## Crystals that contain rhodium, calculated density of states near the Fermi level and Fermi velocity

Calculations with PBE in FLEUR gave the density of states near the Fermi level and Fermi velocity shown here. The set covers 15 crystals that contain rhodium. Relaxation of the structures preceded these runs and used PBEsol. The mean atomic mass was not computed in these runs. It is set by the composition.

```
crystal    structure  DOS within 0.2 eV of the Fermi level (states/eV per atom)  mean Fermi velocity (×10⁵ m/s)  mean atomic mass (u)
Al2CoRh       P4/mmm                                                      0.349                           3.851                 53.95
RhMo          P4/mmm                                                      0.514                           7.311                 99.43
NbRh3     Cu3Au type                                                      0.554                           5.359                100.41
Al2RhMo       P4/mmm                                                      0.567                           5.727                 63.21
AlRh            P3m1                                                      0.704                           4.647                 64.95
TiAl2Rh        P-6m2                                                      0.813                           3.337                 51.19
TiRh            R-3m                                                      0.954                           4.363                 75.39
CoRhIr2         C2/m                                                      1.123                           4.000                136.57
AlAgRhRu       F-43m                                                      1.157                           2.912                 84.71
CoNi2Rh         C2/m                                                      1.205                           2.956                 69.81
CoAu2Rh         C2/m                                                      1.222                           2.824                138.95
Co2PtRh         R-3m                                                      1.241                           3.374                103.96
CoRhRu          I4mm                                                      1.287                           3.749                 87.64
TiAgRhRu       F-43m                                                      1.302                           2.281                 89.93
Co2RhRu         Cmmm                                                      1.335                           3.600                 80.46
```

- The Fermi velocity is highest for RhMo and lowest for TiAgRhRu. The two values are 7.311 ×10⁵ m/s and 2.281 ×10⁵ m/s.
- A higher Fermi velocity usually goes with a lower density of states near the Fermi level in this table.
- The trend fails for CoRhRu against AlAgRhRu. Fermi velocity: 3.749 ×10⁵ m/s and 2.912 ×10⁵ m/s. Density of states near the Fermi level: 1.287 states/eV per atom and 1.157 states/eV per atom. The density of states near the Fermi level of CoRhRu is higher despite the higher Fermi velocity.
- TiAl2Rh and Co2PtRh nearly match in Fermi velocity (3.337 ×10⁵ m/s, 3.374 ×10⁵ m/s). In density of states near the Fermi level they are well apart (0.813 states/eV per atom, 1.241 states/eV per atom).